We calculate the maximum atomic spin moments of 14 crystals that contain cobalt with AM05 in SIESTA, and the table below gives the results. Before these calculations, PBEsol relaxes all crystal structures. We take the mean atomic mass from the formula, not from the calculations.

```
crystal      structure  mean atomic mass (u)  max. spin moment of an atom (μB)
KScCo2O6        P4/mmm                  29.8                              0.87
Al6Co2Ni         P-31m                  37.6                              0.44
Co2Ni2Si3Ge       Amm2                  49.0                              0.21
Co4Si3Ge          Amm2                  49.1                              0.35
Al2CoRh         P4/mmm                  54.0                              0.00
Ti5Co11           P4mm                  55.5                              0.88
FeCo            P2_1/m                  57.4                              2.55
CoNi8           I4/mmm                  58.7                              1.75
Fe2CoNi4Pd        Pmma                  64.0                              2.84
Fe2CoNi4Pd      P4/mmm                  64.0                              2.79
Co5Pd             Amm2                  66.8                              1.71
MnCo2Ni4Pt        Pmm2                  75.3                              2.70
FeCo4Pt3        I4/mmm                 109.6                              2.92
FeCoNi2Pt4        Pmmm                 126.6                              2.93
```

Of all entries, FeCoNi2Pt4 shows the largest maximum atomic spin moment (2.93 μB) and Al2CoRh the smallest maximum atomic spin moment (0.00 μB). Sorting the rows by maximum atomic spin moment shows that the mean atomic mass mostly grows along with it, so a larger maximum atomic spin moment tends to mean a higher mean atomic mass. The tendency does not hold for KScCo2O6 and Al2CoRh. Although KScCo2O6 has the larger maximum atomic spin moment of the two, 0.87 μB against 0.00 μB, its mean atomic mass of 29.8 u is lower than the 54.0 u of Al2CoRh. Averaged over the 5 crystals that contain iron, the maximum atomic spin moment is 2.81 μB, against 0.99 μB for the remaining crystals.